# Defect formation energy and maximum shift of a host atom of point defects in crystals that contain nitrogen

Listed below are 12 point defects in crystals that contain nitrogen with their defect formation energy and maximum shift of a host atom, as computed with SevenNet-l3i5 in SevenNet 0.13.0.

| crystal | crystal structure | defect | defect formation energy (eV) | max. shift of a host atom (Å) |
|---|---|---|---|---|
| Sc4InN5 | C2/m | O interstitial, cell of 31 atoms | 0.912 | 0.589 |
| ScN | rock salt | N interstitial, cell of 33 atoms | 7.273 | 0.588 |
| Si3Ge3N8 | R3 | Si vacancy, cell of 27 atoms | 10.082 | 0.306 |
| ZrHf2N4 | Pm | N interstitial, cell of 29 atoms | 1.065 | 0.220 |
| GaIn3N4 | P3m1 | Ga interstitial, cell of 33 atoms | 3.704 | 0.194 |
| LiMgN | Imm2 | Li interstitial, −2.4% biaxial strain in the (110) plane, cell of 25 atoms | 1.435 | 0.134 |
| HfWN2 | P-6 | W vacancy (site 3 of 3), cell of 35 atoms | 0.513 | 0.129 |
| TaMo3N4 | P-6m2 | Mo-on-Ta antisite, cell of 32 atoms | 0.416 | 0.104 |
| SiGe5N8 | Pm | Si-on-Ge antisite (site 2 of 5), cell of 28 atoms | -2.346 | 0.091 |
| GaAlN2 | R-3m | Ga-on-Al antisite, cell of 32 atoms | 2.546 | 0.046 |
| ZrHfN2 | P-3m1 | Zr-on-Hf antisite, cell of 32 atoms | 0.172 | 0.032 |
| Ti2NbCN2 | Amm2 | N-on-C antisite (next to 2 Nb and 4 Ti), cell of 24 atoms | -1.313 | 0.021 |

The highest and lowest values of the defect formation energy are those of the Si vacancy in Si3Ge3N8 (10.082 eV) and the Si-on-Ge antisite in SiGe5N8 (-2.346 eV). The maximum shift of a host atom and the defect formation energy tend to increase together across the table.

Contrary to this tendency, the defect formation energy of the O interstitial in Sc4InN5 (0.912 eV) is lower than that of the Ga interstitial in GaIn3N4 (3.704 eV), even though the maximum shift of a host atom of the O interstitial in Sc4InN5 (0.589 Å) is larger than that of the Ga interstitial in GaIn3N4 (0.194 Å). The tendency is also not followed by the W vacancy in HfWN2 relative to the Ga-on-Al antisite in GaAlN2: with a larger maximum shift of a host atom (0.129 Å as opposed to 0.046 Å), the W vacancy in HfWN2 has a lower defect formation energy (0.513 eV as opposed to 2.546 eV). The maximum shift of a host atom of the O interstitial in Sc4InN5 (0.589 Å) is close to that of the N interstitial in ScN (0.588 Å). Their defect formation energy, however, differs clearly, at 0.912 eV and 7.273 eV. The pure elements serve as the reference for exchanged atoms in the defect energies, all defects being neutral.